# A table of change in volume per atom and distance to the site's neighbours for point defects in crystals that contain germanium

Below are 7 point defects in crystals that contain germanium. For each one the table gives the change in volume per atom and distance to the site's neighbours, as calculated with CHGNet 0.3.0 in the chgnet package.

| crystal | crystal structure | defect | change in volume (%) | mean distance to neighbours (Å) |
|---|---|---|---|---|
| GeNi2O4 | spinel | Al-doped, cell of 28 atoms | -0.560 | 1.9476 |
| SiGe | Amm2 | 25% Sb, +1.5% biaxial strain in the (10-10) plane | 6.237 | 2.6544 |
| ZnGeP2 | I-42d | Se-doped, cell of 32 atoms | 0.860 | 2.5621 |
| GeO2 | P3_121 | Fe-doped, cell of 27 atoms | 1.314 | 1.8573 |
| Rb2GeS3 | C2/m | 5.56% Br | 1.775 | 2.9557 |
| ZrHfGeSnO8 | I-4 | Al-doped, cell of 48 atoms | -1.506 | 1.8516 |
| Si4Ge5Sn | Cm | Al-doped, cell of 30 atoms | 0.430 | 2.5082 |

The table spans distance to the site's neighbours values from 1.8516 Å for Al-doped ZrHfGeSnO8 up to 2.9557 Å for Rb2GeS3 with 5.56% Br. Crystals with a larger distance to the site's neighbours tend to have a larger change in volume per atom as well, though there are exceptions. Counterexample: Al-doped Si4Ge5Sn, distance to the site's neighbours 2.5082 Å, change in volume per atom 0.430 %, against Fe-doped GeO2, distance to the site's neighbours 1.8573 Å, change in volume per atom 1.314 %. The distance to the site's neighbours is larger for Al-doped Si4Ge5Sn, the change in volume per atom smaller. The 3 crystals that contain oxygen have a mean distance to the site's neighbours of 1.8855 Å. The rest average 2.6701 Å.